The band gap and ionisation energy of 11 films with (111) faces were calculated with HSE06@PBE in GPAW and are tabulated below. All structures are those obtained by prior relaxation with PBE.

| crystal | crystal structure | film | band gap (eV) | ionisation energy (eV) |
|---|---|---|---|---|
| Si(111) | diamond | 18.9 Å, H-capped | 1.437 | 5.0 |
| SrH2(111) | fluorite | 16.9 Å | 2.187 | 4.6 |
| RbNaS(111) | – | 9 Å, Na at the surface | 2.523 | 4.9 |
| Rb2S(111) | – | 9 Å, Rb at the surface | 2.580 | 3.6 |
| Rb2TeCl6(111) | Fm-3m | 18.3 Å | 3.491 | 6.7 |
| Cs2SnCl6(111) | Fm-3m | 6.2 Å | 4.209 | 7.9 |
| Li2O(111) | antifluorite | 8.0 Å | 4.298 | 5.2 |
| CdF2(111) | fluorite | 6.3 Å | 5.184 | 10.0 |
| BaF2(111) | fluorite | 18.0 Å | 8.082 | 9.0 |
| SrF2(111) | fluorite | 16.9 Å | 8.367 | 9.5 |
| CaF2(111) | fluorite | 9.6 Å | 8.643 | 9.8 |

Band gap and ionisation energy tend to rise together, a larger band gap mostly going with a higher ionisation energy. Although the band gap of Rb2S(111) is larger than that of Si(111) (2.580 eV against 1.437 eV), its ionisation energy is lower (3.6 eV against 5.0 eV).